## Computed ionisation energy and minimum direct gap, films with (110) faces

The following table holds calculated ionisation energy and minimum direct gap for 12 films with (110) faces. We run all calculations with PBEsol in Quantum ESPRESSO.

<table>
<tr><th>crystal</th><th>crystal structure</th><th>film</th><th>ionisation energy (eV)</th><th>minimum direct gap (eV)</th></tr>
<tr><td>SnPbTe2(110)</td><td>P4/mmm</td><td>9.6 Å</td><td>4.1</td><td>0.24</td></tr>
<tr><td>Zr3Sn3Te2S10(110)</td><td>–</td><td>8 Å, Te at the surface</td><td>5.6</td><td>0.29</td></tr>
<tr><td>Pb5Se4S(110)</td><td>I4/mmm</td><td>9.1 Å</td><td>4.4</td><td>0.67</td></tr>
<tr><td>SiGe(110)</td><td>zinc blende</td><td>11.7 Å, H-capped</td><td>4.4</td><td>0.88</td></tr>
<tr><td>Al2SbAs(110)</td><td>–</td><td>8 Å, Sb at the surface</td><td>4.7</td><td>0.89</td></tr>
<tr><td>InCuTe2(110)</td><td>I-42d</td><td>4.4 Å</td><td>4.8</td><td>1.00</td></tr>
<tr><td>BAs(110)</td><td>zinc blende</td><td>8.5 Å</td><td>5.2</td><td>1.26</td></tr>
<tr><td>LiInO2(110)</td><td>I4_1/amd</td><td>6.1 Å</td><td>5.5</td><td>1.77</td></tr>
<tr><td>ZnTe(110)</td><td>zinc blende</td><td>4.3 Å</td><td>5.4</td><td>2.35</td></tr>
<tr><td>TiO2(110)</td><td>C2/m</td><td>10.7 Å</td><td>7.3</td><td>2.82</td></tr>
<tr><td>ZrSiO4(110)</td><td>I4_1/amd</td><td>7.0 Å</td><td>7.8</td><td>4.32</td></tr>
<tr><td>LiF(110)</td><td>rock salt</td><td>21.3 Å</td><td>7.2</td><td>6.17</td></tr>
</table>

The table places ZrSiO4(110) at one end of the ionisation energy range, with 7.8 eV, and SnPbTe2(110) at the other, with 4.1 eV. In most cases, a larger minimum direct gap goes together with a higher ionisation energy. The tendency does not hold for InCuTe2(110) and Zr3Sn3Te2S10(110). With 1.00 eV against 0.29 eV, InCuTe2(110) has the larger minimum direct gap, yet its ionisation energy (4.8 eV) is lower than that of Zr3Sn3Te2S10(110) (5.6 eV). Averaging the ionisation energy gives 6.9 eV over the 3 crystals that contain oxygen and 5.1 eV over the others.